## Table of distance to the site's neighbours and change in volume per atom for hydrogen-doped crystals

This table contains calculated values of the distance to the site's neighbours and change in volume per atom for 6 hydrogen-doped crystals. The calculations were made with PBEsol in GPAW.

```
crystal,crystal structure,defect,mean distance to neighbours (Å),change in volume (%)
Si7C,R3m,"H-doped, cell of 32 atoms",1.5278,4.4
Na14Mn2O9,P-3,"H-doped, cell of 25 atoms",2.6312,4.4
VF2,P4_2/mnm,"H-doped, +0.5% biaxial strain in the (001) plane, cell of 24 atoms",1.9332,-1.2
SiGeN2O,Cc,"H-doped, cell of 30 atoms",1.7840,1.6
CaCrF4,I4/mcm,"H-doped, cell of 24 atoms",1.7464,-0.7
GeSn3O8,Immm,"H-doped, cell of 24 atoms",2.1525,2.3
```

The distance to the site's neighbours ranges from 1.5278 Å for H-doped Si7C to 2.6312 Å for H-doped Na14Mn2O9. No clear relation between the change in volume per atom and the distance to the site's neighbours is seen in this table.